**Table of mean nearest-neighbour distance and surface energy for films that contain lead**

The table lists the mean nearest-neighbour distance and surface energy of 16 films that contain lead, calculated with PET-MAD-S 1.6 in UPET 0.3.1.

```
crystal          crystal structure    film  mean nearest-neighbour distance (Å)  surface energy (J/m²)
SnPb2Se3(100)                 Immm   8.5 Å                               2.8046                   0.24
Sn4PbTe4Se(100)               I4mm   6.8 Å                               2.8690                   0.41
SnPb4SeS4(100)                I4mm   4.3 Å                               2.7180                   0.19
Cd4PbSe5(100)                 Imm2   6.6 Å                               2.6538                   0.32
Li2AgPb(110)                 F-43m   7.0 Å                               2.7585                   0.63
GePb4C3(11-20)                P3m1   9.8 Å                               2.3124                   0.66
Sn2PbS3(10-10)               P-3m1   7.2 Å                               2.6475                   0.25
Pb5Te4Se(100)                 C2/m  19.8 Å                               3.0595                   0.33
Pb2SeS(11-20)                 P3m1  10.4 Å                               2.7303                   0.40
WPbS4(001)                  I4_1/a  15.5 Å                               2.3122                   0.12
Pb3Te2S(10-10)               P-3m1  15.6 Å                               2.9563                   0.32
BaPb(010)                     Cmcm  12.9 Å                               3.4227                   0.29
Pb5SeS4(100)                  C2/m  18.5 Å                               2.8156                   0.40
SnPb4Se5(110)               I4/mmm   9.1 Å                               2.9776                   0.31
CsPbBr3(010)                  Pnma   9.1 Å                               2.9754                   0.19
GePbC(11-20)                 P-3m1   5.8 Å                               1.9983                   0.96
```

At 0.96 J/m², the surface energy of GePbC(11-20) is the highest in the table. That of WPbS4(001), at 0.12 J/m², is the lowest. In this table, the surface energy and the mean nearest-neighbour distance show no clear relation.